### Point defects in crystals that contain sulfur: maximum atomic spin moment and maximum gap near the Fermi level

The data set covers 8 point defects in crystals that contain sulfur. Their maximum atomic spin moment and maximum gap near the Fermi level are computed values, from PBEsol calculations run in VASP. Geometry relaxation was done separately with PBE, and the resulting structures were used as they stood.

```
crystal   crystal structure                                                                       defect  max. spin moment of an atom (μB)  max. gap near the Fermi level (eV)
Li2S                   Immm  Li-on-S antisite, +3.6% biaxial strain in the (110) plane, cell of 24 atoms                             0.044                               0.865
RbLuSO                  R3m                                            Rb interstitial, cell of 29 atoms                             0.047                               1.911
HfTiS4                   Pc                                            Ti interstitial, cell of 25 atoms                             0.049                               0.519
LiAuS                  Fddd                                           S-on-Au antisite, cell of 24 atoms                             0.209                               1.510
S                    P3_221                                                   Sb-doped, cell of 27 atoms                             0.303                               0.896
K2S            antifluorite                                                   As-doped, cell of 24 atoms                             0.325                               1.276
W2MoSeS5                  –                                            Br-doped, sheet, cell of 27 atoms                             0.364                               1.289
Zr3PtS8                R-3m                                             O interstitial, cell of 25 atoms                             1.025                               0.331
```

The maximum atomic spin moment of a crystal here gives little indication of its maximum gap near the Fermi level. The largest maximum gap near the Fermi level in the table belongs to the Rb interstitial in RbLuSO (1.911 eV), and the smallest to the O interstitial in Zr3PtS8 (0.331 eV).